Films with (11-20) faces compared by density of states near the Fermi level and work function

For 6 films with (11-20) faces we give the density of states near the Fermi level and work function. All values were computed with BLYP using SIESTA 5.4.2. Structural relaxation had been carried out beforehand with PBE.

| crystal | crystal structure | film | DOS within 0.2 eV of the Fermi level (states/eV per atom) | work function (eV) |
|---|---|---|---|---|
| TiCu(11-20) | WC type | 4.1 Å | 1.3 | 2.953 |
| TaS(11-20) | WC type | 8.2 Å | 0.7 | 3.444 |
| TaVC2(11-20) | R-3m | 6.2 Å | 0.6 | 3.639 |
| NbWCN(11-20) | P3m1 | 8.8 Å | 0.5 | 3.677 |
| Cr2SbAs(11-20) | P-6m2 | 5.7 Å | 0.5 | 4.104 |
| PtRh(11-20) | R-3m | 9.7 Å | 1.9 | 4.572 |

The work function and the density of states near the Fermi level appear unrelated for these crystals.